### Calculated Poisson's ratio, elastic constant C11, density and Debye temperature of crystals with the Heusler structure

Using Quantum ESPRESSO with LDA, we computed the Poisson's ratio, elastic constant C11, density and Debye temperature of 8 crystals with the Heusler structure, and the table reports the results. Volumes obtained with LDA are usually slightly smaller than measured, which makes the densities slightly too high.

```
crystal  Poisson's ratio  C11 (GPa)  density (g/cm³)  elastic Debye temperature (K)
LiAl2Ru            0.292     181.36             5.18                          508.9
Mg2AgSb            0.338     100.00             5.75                          245.0
ScAlCu2            0.307     180.22             5.98                          432.9
Al2CoCu            0.316     218.12             6.29                          502.3
LiIn2Rh            0.331     144.25             8.85                          298.9
HfAlCu2            0.341     210.98             9.89                          336.2
AlRu2Mo            0.339     380.09             9.91                          445.8
LiIn2Ir            0.346     156.10            11.04                          267.9
```

A higher density is mostly accompanied by a higher Poisson's ratio in this set, though not in every case. Compared with Mg2AgSb, Al2CoCu has a higher density (6.29 g/cm³ versus 5.75 g/cm³) but a Poisson's ratio that is lower (0.316 versus 0.338), contrary to the general tendency. The density ranges from 5.18 g/cm³ for LiAl2Ru to 11.04 g/cm³ for LiIn2Ir.